Here we compare 11 lead-doped crystals in terms of their substitution energy, change in volume per atom and distance to the site's neighbours. The values were computed with SevenNet-0, using SevenNet.

```
crystal     crystal structure                      defect  substitution energy (eV)  change in volume (%)  mean distance to neighbours (Å)
Li3Sb                P6_3/mmc  Pb-doped, cell of 24 atoms                      1.18                  2.57                           3.0833
GaInCu2O4               P-3m1  Pb-doped, cell of 32 atoms                      2.38                  6.07                           2.3747
Sr2HfRuO6                I4/m  Pb-doped, cell of 30 atoms                      4.13                  0.16                           2.8788
AlGa5N6                  P3m1  Pb-doped, cell of 48 atoms                      3.89                  2.15                           2.1881
LaYO3                    P3m1  Pb-doped, cell of 30 atoms                      6.35                  1.69                           2.3602
TiAl                  WC type  Pb-doped, cell of 36 atoms                      0.98                  0.92                           2.9585
AlGaInBSb4                 Cm  Pb-doped, cell of 32 atoms                      0.47                  2.57                           3.0143
W                         bcc  Pb-doped, cell of 54 atoms                      2.59                  0.66                           2.8373
ScB3O6                     C2  Pb-doped, cell of 40 atoms                      6.59                  4.58                           2.4076
ScGa2InO6                  R3  Pb-doped, cell of 40 atoms                      2.06                  1.23                           2.3153
TiTaAl6                P4/mmm  Pb-doped, cell of 32 atoms                      2.11                  2.27                           2.9383
```

The change in volume per atom does not follow the substitution energy in any recognisable way across this set. The change in volume per atom spans a range from 0.16 % for Pb-doped Sr2HfRuO6 to 6.07 % for Pb-doped GaInCu2O4.

All defects considered here are neutral. Their energies are given for atoms exchanged with the pure elements.